## Calculated densities of states near the Fermi level of crystals that contain aluminium

The following values of the densities of states near the Fermi level refer to 11 crystals that contain aluminium and were obtained from HSE06 calculations performed with the unnamed plane-wave code. Relaxation of the crystal structures had been carried out beforehand with r2SCAN. The column giving the mean atomic mass follows from the formula and therefore carries no computational uncertainty.

| crystal | DOS within 0.2 eV of the Fermi level (states/eV per atom) | mean atomic mass (u) |
|---|---|---|
| Ti3TaAl2N2 (P3m1) | 0.317 | 51 |
| Ti3VAl2N2 (P3m1) | 0.389 | 35 |
| Ti2AlW (P4_2/mmc) | 1.204 | 77 |
| AlCu5 (P-62m) | 0.223 | 57 |
| Al7Cu (Fm-3m) | 0.287 | 32 |
| Al3CoNiRu (P3m1) | 0.320 | 50 |
| AlSb3PN3 (P3m1) | 0.099 | 58 |
| Ti3NbAl2N2 (P3m1) | 0.339 | 40 |
| Nb4AlSiN2 (P-6m2) | 0.313 | 57 |
| Al3Ni (Pmmm) | 0.335 | 35 |
| Al3NiCuRu (P3m1) | 0.407 | 51 |

- Among the crystals listed, Ti2AlW has the highest density of states near the Fermi level, at 1.204 states/eV per atom, and AlSb3PN3 the lowest, at 0.099 states/eV per atom.
- No consistent relation between the density of states near the Fermi level and the mean atomic mass can be seen in these data.
- For Ti3VAl2N2 0.389 states/eV per atom, Ti3NbAl2N2 0.339 states/eV per atom, Ti3TaAl2N2 0.317 states/eV per atom, which differ only by one element moving down a group of the periodic table, the density of states near the Fermi level is smaller at each successive step.
- Of the crystals listed, 4 contain titanium. Their density of states near the Fermi level averages 0.562 states/eV per atom, while the remaining crystals average 0.283 states/eV per atom.